**Density of states near the Fermi level and Fermi velocity in a set of crystals of space group P4/mmm**

Below are the density of states near the Fermi level and Fermi velocity of 11 crystals of space group P4/mmm. We calculated them with SCAN, using VASP 6.6.1. The calculations used structures already relaxed with a different method, PBE. Mean atomic mass comes from the chemical formula alone. No calculation was needed for it.

```
crystal,mean atomic mass (u),DOS within 0.2 eV of the Fermi level (states/eV per atom),mean Fermi velocity (×10⁵ m/s)
TiTaGe2,93.5,0.756,4.29
La2ZnRh,111.5,0.728,4.54
La2ZnAu,135.0,0.721,4.05
AlCu2Ru,63.8,0.637,3.40
Ti2PN,35.2,0.559,5.43
TiCoGe2,63.0,0.435,3.63
MnAl2W,73.2,0.422,4.22
ZrTiN2,41.8,0.412,7.45
ZrHfN2,74.4,0.302,10.44
Al2CoPt,77.0,0.298,7.51
InAgO2,63.7,0.213,8.55
```

Compare the density of states near the Fermi level with the Fermi velocity. In most cases the crystal whose density of states near the Fermi level is higher has the lower Fermi velocity. Compare La2ZnRh and TiCoGe2. La2ZnRh has the higher density of states near the Fermi level, 0.728 states/eV per atom against 0.435 states/eV per atom. But its Fermi velocity, 4.54 ×10⁵ m/s, is higher than the 3.63 ×10⁵ m/s of TiCoGe2. The same happens with TiTaGe2 and AlCu2Ru. Of the two, TiTaGe2 has the higher density of states near the Fermi level: 0.756 states/eV per atom as against 0.637 states/eV per atom. But the Fermi velocity of TiTaGe2 is higher than that of AlCu2Ru, at 4.29 ×10⁵ m/s as against 3.40 ×10⁵ m/s. ZrHfN2 has the highest Fermi velocity in the table, at 10.44 ×10⁵ m/s. AlCu2Ru has the lowest Fermi velocity, at 3.40 ×10⁵ m/s.